Summary of computed densities for crystals of space group P-6m2

The table lists the densities of 9 crystals of space group P-6m2, calculated with revTPSS in VASP. The mean atomic mass column was determined from the composition alone and did not depend on the calculations.

\begin{tabular}{lrr}
\hline
crystal & density (g/cm³) & mean atomic mass (u) \\
\hline
AlGaPN & 3.84 & 35 \\
Mg2PBr & 2.68 & 40 \\
AlGaAsN & 4.64 & 46 \\
AlGaSbN & 4.78 & 58 \\
Ga5Hg & 8.15 & 92 \\
WMo2C3 & 11.06 & 69 \\
HgCdTe2 & 6.80 & 142 \\
MgGa5 & 5.71 & 62 \\
Y2GaInS6 & 3.86 & 55 \\
\hline
\end{tabular}

On the whole, the density and the mean atomic mass rose together: crystals whose density was higher mostly also had a higher mean atomic mass. Compared with HgCdTe2, WMo2C3 had a higher density (11.06 g/cm³ against 6.80 g/cm³) but a lower mean atomic mass (69 u against 142 u), contrary to the trend. The volume per atom of HgCdTe2 is 34.672 Å³, against 10.300 Å³ for WMo2C3. This larger volume makes HgCdTe2 the less dense crystal even though its atoms are heavier. The density rose steadily down the group, as shown by the series AlGaPN 3.84 g/cm³, AlGaAsN 4.64 g/cm³, AlGaSbN 4.78 g/cm³. Of the crystals in the table, WMo2C3 had the highest density (11.06 g/cm³) and Mg2PBr the lowest density (2.68 g/cm³).